Mean nearest-neighbour distance and minimum direct gap for a set of crystals of three elements

Calculated values of the mean nearest-neighbour distance and minimum direct gap follow for 12 crystals of three elements. The method is PBE, and the program is SIESTA.

```
crystal,mean nearest-neighbour distance (Å),minimum direct gap (eV)
Mg2SeS (R-3m),2.69,2.562
Al2AsP (Cm),2.42,1.794
Na2PtO2 (Immm),2.18,1.881
Mg2ZnN2 (P-3m1),2.15,0.547
Y3ScO6 (Cmc2_1),2.14,3.831
ScTaO4 (Pnc2),1.96,3.519
NbNO (I4_1md),1.94,1.435
TaAlO4 (Cmc2_1),1.86,3.348
ScAlO3 (C2/m),1.85,4.310
Al5BN6 (P3m1),1.82,4.063
Na2CO3 (C2/m),1.70,3.931
LiHO (R3m),1.31,4.630
```

In the table, Mg2SeS has the largest mean nearest-neighbour distance, at 2.69 Å, and LiHO has the smallest mean nearest-neighbour distance, at 1.31 Å. Crystals with a larger mean nearest-neighbour distance mostly have a smaller minimum direct gap. Compare Mg2SeS with Mg2ZnN2: the mean nearest-neighbour distance is 2.69 Å and 2.15 Å, so Mg2SeS has the larger mean nearest-neighbour distance. The minimum direct gap of Mg2SeS (2.562 eV) is nevertheless larger than that of Mg2ZnN2 (0.547 eV). Likewise, Na2PtO2 has a larger mean nearest-neighbour distance than NbNO (2.18 Å vs. 1.94 Å) and nevertheless a larger minimum direct gap (1.881 eV vs. 1.435 eV).